# Crystals of two elements: elastic constant C11 and volume per atom

Calculations with PBE in the unnamed plane-wave code give the elastic constant C11 and volume per atom for the 10 crystals of two elements in the table below.

| crystal | structure | C11 (GPa) | volume per atom (Å³) |
|---|---|---|---|
| SiC7 | P3m1 | 789.8 | 6.87 |
| FeNi3 | Cu3Au type | 279.7 | 11.13 |
| SnO2 | I4_1/amd | 263.1 | 14.18 |
| Sn3N4 | P6_3/m | 143.1 | 17.16 |
| HgF2 | fluorite | 134.9 | 14.98 |
| CaCu5 | P6/mmm | 132.7 | 15.33 |
| In7Mo | Im-3m | 51.3 | 24.30 |
| Na2S | P6_3/mmc | 48.9 | 20.82 |
| TlPb | R-3m | 48.6 | 31.51 |
| Ge3Sb4 | Fd-3m | 48.3 | 29.38 |

Of all the crystals in the table, TlPb has the largest volume per atom, 31.51 Å³, and SiC7 the smallest, 6.87 Å³. The elastic constant C11 and the volume per atom tend to move in opposite directions: crystals with a higher elastic constant C11 usually have a smaller volume per atom. Sn3N4 and HgF2 go against this. Although Sn3N4 has the higher elastic constant C11 of the two (143.1 GPa and 134.9 GPa), its volume per atom of 17.16 Å³ is larger than the 14.98 Å³ of HgF2. With elastic constants C11 of 48.9 GPa and 48.6 GPa, Na2S and TlPb are almost alike in this respect, yet the volume per atom is 20.82 Å³ for the one and 31.51 Å³ for the other.